Overview of the calculated density, elastic constant C11 and Young's modulus of crystals that contain vanadium

For 10 crystals that contain vanadium, the density, elastic constant C11 and Young's modulus were calculated with PBEsol. The calculations were performed with VASP 6.6.1, and the results are collected in the table.

```
crystal,structure,density (g/cm³),C11 (GPa),Young's modulus (GPa)
V2WCN2,P3m1,9.88,675.5,643.04
Mg4VN4,P-43m,3.11,248.2,196.73
HfVN2,P-6m2,10.83,512.2,401.52
ZrV2,cubic Laves,6.71,176.0,40.46
VSiGe,I4mm,6.27,250.6,303.34
V2CrFe,P4/mmm,7.52,456.8,256.26
Ta2NbVC2,P3m1,11.31,469.6,315.74
V3Sn,Pm-3n,7.66,224.3,33.59
V6PN2,P-31m,5.79,335.1,216.34
VCr,CsCl type,7.18,409.2,166.11
```

The Young's moduli and elastic constants C11 in the table are broadly correlated: crystals with a higher Young's modulus mostly show a higher elastic constant C11. One deviation from the trend is found when VSiGe is compared with VCr: with a higher Young's modulus (303.34 GPa against 166.11 GPa), VSiGe nevertheless has an elastic constant C11 that is lower (250.6 GPa against 409.2 GPa). The highest Young's modulus in the table is found for V2WCN2, at 643.04 GPa, and the lowest for V3Sn, at 33.59 GPa. Averaged over the 4 crystals that contain nitrogen, the Young's modulus is 364.41 GPa. For the other crystals, the average is 185.92 GPa.